### Table of band gap and volume per atom for crystals of space group I-4m2

Calculations with MS2 in GPAW supplied the band gap and volume per atom of the 6 crystals of space group I-4m2 shown in the table.

```
crystal	band gap (eV)	volume per atom (Å³)
In3SbAs2	0.000	30.229
In2AgAsSe2	0.000	27.951
ZrHfSe4	0.194	26.353
Al3SbAs2	1.500	24.950
Ga3SbAs2	0.420	24.775
AlGa2P3	1.963	20.647
```

A larger volume per atom tends to go with a smaller band gap, although not in every case. Take Al3SbAs2 and Ga3SbAs2. The volume per atom of Al3SbAs2 is larger, 24.950 Å³ against 24.775 Å³, but its band gap, 1.500 eV, is larger than that of Ga3SbAs2, 0.420 eV.